## Calculated values of defect formation energy, maximum shift of a host atom, outward shift of the neighbours and maximum gap near the Fermi level across point defects in crystals that contain aluminium

For 12 point defects in crystals that contain aluminium, the defect formation energy, maximum shift of a host atom, outward shift of the neighbours and maximum gap near the Fermi level were calculated with PBEsol using VASP, and the results are collected in the table below.

| crystal | crystal structure | defect | defect formation energy (eV) | max. shift of a host atom (Å) | mean outward shift of neighbours (Å) | max. gap near the Fermi level (eV) |
|---|---|---|---|---|---|---|
| Al3In4As2P5 | R3m | As vacancy (next to 3 Al and 1 In), cell of 41 atoms | 3.604 | 0.72 | -0.3 | 0.3 |
| Al4As3P | P-43m | Al-on-P antisite, cell of 64 atoms | 4.103 | 0.16 | 0.2 | 0.4 |
| Al2In3As4P | R3m | P-on-As antisite (next to 1 Al and 3 In), cell of 30 atoms | -0.153 | 0.07 | -0.1 | 0.5 |
| Al3GaAsP3 | Cm | Al vacancy (next to 2 As and 2 P), −1% biaxial strain in the (001) plane, cell of 31 atoms | 4.156 | 0.45 | -0.3 | 0.8 |
| AlIn5N6 | R3 | N vacancy (site 4 of 4), cell of 23 atoms | 1.466 | 0.12 | -0.1 | 0.8 |
| Al2Ga3InN6 | Cm | Al vacancy (site 2 of 2), cell of 35 atoms | 9.320 | 0.28 | 0.2 | 1.2 |
| Al6GaAs6P | Cm | P-on-As antisite (site 6 of 6), cell of 28 atoms | -0.194 | 0.07 | -0.1 | 1.3 |
| Zn2AlGa3O8 | R-3m | O vacancy (next to 3 Ga and 1 Zn), cell of 27 atoms | 4.938 | 0.34 | -0.1 | 1.5 |
| AlGaO3 | Cm | O vacancy (site 4 of 6), cell of 29 atoms | 6.437 | 0.13 | 0.0 | 2.2 |
| AlInO3 | R32 | In vacancy, cell of 39 atoms | 7.350 | 0.47 | 0.1 | 2.3 |
| AlGa2InO6 | R3 | Al-on-Ga antisite (site 2 of 2), cell of 40 atoms | -2.893 | 0.06 | -0.1 | 2.7 |
| Li2AlInS4 | I-4 | In-on-Al antisite, cell of 32 atoms | 1.443 | 0.19 | 0.2 | 2.7 |

As a rule, though not in every case, the maximum shift of a host atom is larger where the defect formation energy is higher. Compare the Al vacancy in Al2Ga3InN6 with the As vacancy in Al3In4As2P5: the former has the higher defect formation energy, at 9.320 eV against 3.604 eV, but its maximum shift of a host atom of 0.28 Å is smaller than the 0.72 Å of the As vacancy in Al3In4As2P5.

The O vacancy in AlGaO3 and the Al vacancy in Al3GaAsP3 provide a further counter-example. The defect formation energy is higher for the O vacancy in AlGaO3 than for the Al vacancy in Al3GaAsP3, at 6.437 eV and 4.156 eV respectively, whereas the maximum shift of a host atom of the O vacancy in AlGaO3 (0.13 Å) is smaller than that of the Al vacancy in Al3GaAsP3 (0.45 Å). At 9.320 eV, the defect formation energy of the Al vacancy in Al2Ga3InN6 is the highest in the set. At the other end, the Al-on-Ga antisite in AlGa2InO6 has a defect formation energy of -2.893 eV.